For 14 point defects in crystals that contain nickel, we calculated the maximum shift of a host atom and maximum atomic spin moment with PBE, using VASP. The results are given below.

| crystal | crystal structure | defect | max. shift of a host atom (Å) | max. spin moment of an atom (μB) |
|---|---|---|---|---|
| CoNiCu4 | R-3m | Cu-on-Ni antisite, cell of 24 atoms | 0.028 | 1.63 |
| NiCO3 | R-3c | Ni vacancy, cell of 29 atoms | 0.270 | 1.58 |
| Li2NiW2O8 | P-1 | W vacancy, cell of 25 atoms | 0.455 | 0.81 |
| InNi2SbO6 | R3 | Sb-on-Ni antisite (site 2 of 2), cell of 40 atoms | 0.238 | 1.53 |
| Ni3Pd2 | I4/mmm | Ni vacancy (next to 4 Ni and 8 Pd), cell of 24 atoms | 0.042 | 0.80 |
| Ni23B6 | Fm-3m | Ni vacancy (next to 4 Ni), cell of 28 atoms | 0.128 | 0.46 |
| Ni3Sn | P6_3/mmc | Sn vacancy, cell of 23 atoms | 0.066 | 0.10 |
| FeNiP | P-62m | Fe-on-Ni antisite, cell of 27 atoms | 0.042 | 1.70 |
| NiO | R-3m | O interstitial, cell of 29 atoms | 0.704 | 1.32 |
| RbNiCl3 | P6_3/mmc | Cl vacancy, cell of 29 atoms | 0.145 | 1.46 |
| FeNi3 | Cu3Au type | B interstitial, cell of 33 atoms | 0.132 | 2.94 |
| Ni | I4/mmm | B interstitial, +1.5% biaxial strain in the (001) plane, cell of 28 atoms | 0.143 | 0.66 |
| Ni3Pd | Cu3Au type | Pd-on-Ni antisite, cell of 32 atoms | 0.057 | 0.75 |
| InNi3 | Cu3Au type | Ni vacancy, cell of 31 atoms | 0.133 | 0.33 |

- The maximum atomic spin moment spans from 0.10 μB for the Sn vacancy in Ni3Sn to 2.94 μB for the B interstitial in FeNi3.
- No systematic trend connects the maximum shift of a host atom with the maximum atomic spin moment in the table.
- The B interstitial in FeNi3 and the Ni vacancy in InNi3 are close in maximum shift of a host atom (0.132 Å versus 0.133 Å) but differ clearly in maximum atomic spin moment (2.94 μB versus 0.33 μB).